Calculated formation energy, net spin moment per atom and volume per atom are given for 6 crystals that contain gold, using PBE+U as implemented in VASP. Unlike the other columns, the mean atomic mass comes from the formula alone.

| crystal | structure | formation energy (eV/atom) | net moment per atom (μB) | mean atomic mass (u) | volume per atom (Å³) |
|---|---|---|---|---|---|
| Na4NiAuO5 | Cmcm | −1.333 | 0.00 | 39 | 13.5 |
| VAgAu2O4 | C2/c | −1.130 | 0.00 | 77 | 17.1 |
| VAu3O4 | C2/c | −1.047 | 0.00 | 88 | 18.9 |
| Cs2GdAu7 | Cmcm | −0.297 | 0.72 | 180 | 28.5 |
| EuAu5Si3 | Cmcm | −0.261 | 0.00 | 136 | 20.2 |
| GdAu4C4 | P4_2/nnm | 0.592 | 0.83 | 110 | 19.3 |

Crystals with a larger volume per atom tend to have a higher formation energy as well. For Cs2GdAu7 and GdAu4C4, the trend is reversed: 28.5 Å³ against 19.3 Å³ in volume per atom, but −0.297 eV/atom against 0.592 eV/atom in formation energy, so the formation energy of Cs2GdAu7 is lower. Formation energies range from −1.333 eV/atom for Na4NiAuO5 to 0.592 eV/atom for GdAu4C4. Crystals that contain oxygen (3 in total) have a mean formation energy of −1.170 eV/atom, against 0.011 eV/atom for the others.